**Calculated Fermi velocity and density of states near the Fermi level of crystals of four elements**

The table below lists 13 crystals of four elements with their Fermi velocity and density of states near the Fermi level, all calculated with PBEsol in SIESTA. The geometries come from an earlier relaxation with PBE.

| crystal | mean Fermi velocity (×10⁵ m/s) | DOS within 0.2 eV of the Fermi level (states/eV per atom) |
|---|---|---|
| MnCuAuPt (Pmm2) | 7.60 | 0.3 |
| ZrHfCN (P3m1) | 5.05 | 0.3 |
| ZrMoCN (R3m) | 4.84 | 0.4 |
| HfNbCN (P3m1) | 4.76 | 0.2 |
| MnFeCoPt (Pmmm) | 3.47 | 0.8 |
| HfNbSiC (R3m) | 3.43 | 0.7 |
| AlFeNiPt (F-43m) | 2.77 | 1.0 |
| AlCoCuPt (P4mm) | 2.55 | 0.9 |
| TaAlAgRu (F-43m) | 2.55 | 1.0 |
| TiAlWMo (F-43m) | 2.41 | 1.1 |
| TiVMnCo (P4mm) | 2.19 | 0.9 |
| MnGaFePt (F-43m) | 2.12 | 1.1 |
| FeCuSO (P3m1) | 1.86 | 0.6 |

The mean density of states near the Fermi level is 0.3 states/eV per atom for the group of 3 crystals that contain nitrogen, against 0.8 states/eV per atom outside that group. There is a tendency for a higher Fermi velocity to come with a lower density of states near the Fermi level, with some exceptions. The trend does not hold for AlFeNiPt and FeCuSO. The Fermi velocity is 2.77 ×10⁵ m/s for AlFeNiPt and 1.86 ×10⁵ m/s for FeCuSO, while the density of states near the Fermi level is 1.0 states/eV per atom for AlFeNiPt, which is higher than the 0.6 states/eV per atom of FeCuSO.